This table collects the formation energy and volume per atom of 8 crystals that contain tungsten. The values come from PBEsol calculations carried out in ABINIT 10.8.3.

| crystal | structure | formation energy (eV/atom) | volume per atom (Å³) |
|---|---|---|---|
| NbWC2 | P-6m2 | −0.157 | 12.4 |
| Al6WO12 | R-3 | −2.809 | 9.1 |
| NaWO3 | cubic perovskite | −2.191 | 11.6 |
| WMoSi4 | P2 | −0.476 | 13.3 |
| Au3W | Fm-3m | 0.507 | 16.7 |
| NbAlWC | P6_3mc | −0.333 | 13.7 |
| SrWO4 | I4_1/a | −2.725 | 14.4 |
| ZrW2 | cubic Laves | −0.138 | 18.1 |

Of all entries, ZrW2 has the largest volume per atom, at 18.1 Å³. Al6WO12 has the smallest, at 9.1 Å³. The volume per atom and the formation energy broadly increase together across the table. SrWO4 and NbWC2 depart from this. SrWO4 has the larger volume per atom (14.4 Å³ against 12.4 Å³), yet its formation energy is lower (−2.725 eV/atom against −0.157 eV/atom). For the 3 entries that contain oxygen, the mean volume per atom comes to 11.7 Å³. For the rest it is 14.8 Å³.